Here we give the band gaps of 9 crystals that contain lanthanum. The values come from rSCAN calculations in Quantum ESPRESSO. The structures used here come from an earlier relaxation with r2SCAN. The mean atomic mass is not a calculated result. It follows from the formula.

```
crystal     structure  mean atomic mass (u)  band gap (eV)
La2TaNbO8          C2                    57            4.2
LaN         rock salt                    76            0.2
La2SO2          P-3m1                    68            3.4
LaTiNO2          Pmma                    47            1.2
La2HfTiO7        Imma                    56            3.6
NaLaHfTiO6      F-43m                    48            2.9
LaScO3           P3m1                    46            4.0
La3TaO7          Cmcm                    65            3.7
La2Hf2O7        Fd-3m                    68            4.8
```

The band gap is largest for La2Hf2O7 (4.8 eV) and smallest for LaN (0.2 eV). Knowing the mean atomic mass of a crystal here does not tell us much about its band gap.